Calculations with RPBE+D3 in VASP supply the density, mean nearest-neighbour distance and band gap of 8 crystals that contain zinc, which the following table sets side by side. Unlike the other columns, the mean atomic mass needs no calculation beyond the formula itself. As a rule, band gaps calculated with RPBE+D3 fall below measured band gaps.

```
crystal    structure  density (g/cm³)  mean atomic mass (u)  mean nearest-neighbour distance (Å)  band gap (eV)
ZnSnN2         P-6m2            5.847                    53                                 2.00          0.000
ZnSiN2         P-6m2            4.365                    30                                 1.82          0.000
MgZn2O3        I-4m2            4.527                    34                                 2.00          1.476
Mg3ZnO4        Pm-3m            4.305                    25                                 2.14          2.190
ZnS      zinc blende            4.131                    49                                 2.33          2.312
Mg3ZnO4       P4/mmm            4.307                    25                                 2.12          2.512
Mg3ZnO4         R-3m            4.313                    25                                 2.13          3.179
Mg3ZnO4         Cmmm            4.312                    25                                 2.12          3.239
```

Where the density is higher, the mean nearest-neighbour distance tends to be smaller. The trend does not hold for ZnSnN2 and ZnSiN2. The density of ZnSnN2 (5.847 g/cm³) exceeds that of ZnSiN2 (4.365 g/cm³), while the mean nearest-neighbour distance of ZnSnN2 (2.00 Å) is larger than the 1.82 Å of ZnSiN2. No crystal here has a mean nearest-neighbour distance above that of ZnS, 2.33 Å, and none falls below that of ZnSiN2, 1.82 Å.